We calculated the density and volume per atom of 9 crystals of three elements with PBEsol, using VASP, and collected the results in this table. The mean atomic mass is taken from the formula rather than from the calculations.

\begin{tabular}{lrrrr}
\hline
crystal & structure & density (g/cm³) & volume per atom (Å³) & mean atomic mass (u) \\
\hline
AlGa3Sb4 & P-43m & 5.2 & 28.8 & 90.40 \\
BaAlSi & P-6m2 & 3.9 & 27.0 & 64.13 \\
MgCu2Br4 & P-1 & 4.4 & 25.2 & 67.29 \\
La2Ni2I & P-6m2 & 7.0 & 24.9 & 104.42 \\
CdSiP2 & I-42d & 4.0 & 21.0 & 50.61 \\
Be2Sb3P & Cm & 5.8 & 19.8 & 69.05 \\
Mg3SnO & Pm-3m & 4.2 & 16.4 & 41.52 \\
KBiO3 & cubic perovskite & 6.6 & 14.9 & 59.21 \\
Be3WN4 & Cmmm & 7.1 & 7.8 & 33.36 \\
\hline
\end{tabular}

Crystals with a higher mean atomic mass tend to have a larger volume per atom as well. La2Ni2I and BaAlSi go against the trend. With 104.42 u against 64.13 u, La2Ni2I has the higher mean atomic mass, yet its volume per atom of 24.9 Å³ is smaller than the 27.0 Å³ of BaAlSi. Among these, AlGa3Sb4 has the largest volume per atom (28.8 Å³) and Be3WN4 has the smallest volume per atom (7.8 Å³).